### Calculated density of states near the Fermi level and work function of sheets that contain tantalum

Calculations with r2SCAN+rVV10 in VASP 6.6.1 gave the density of states near the Fermi level and work function of the 6 sheets that contain tantalum in this table. All crystal structures had first been relaxed with r2SCAN.

```
crystal	DOS within 0.2 eV of the Fermi level (states/eV per atom)	work function (eV)
TaSe2	0.59	4.770
TaMo3Te8	0.47	5.113
TaTeSe	0.84	5.206
TaWSe4	0.44	5.477
TaMo3Se8	0.36	5.499
TaMo3S8	0.24	5.999
```

As a tendency, the work function is smaller where the density of states near the Fermi level is higher. TaTeSe and TaSe2 go against it. Although the density of states near the Fermi level of TaTeSe (0.84 states/eV per atom) is higher than that of TaSe2 (0.59 states/eV per atom), its work function (5.206 eV) is larger than the 4.770 eV of TaSe2.

Those that contain molybdenum, 3 in all, average 5.537 eV in work function. The remaining crystals average 5.151 eV. The largest work function belongs to TaMo3S8, at 5.999 eV, and the smallest work function to TaSe2, at 4.770 eV.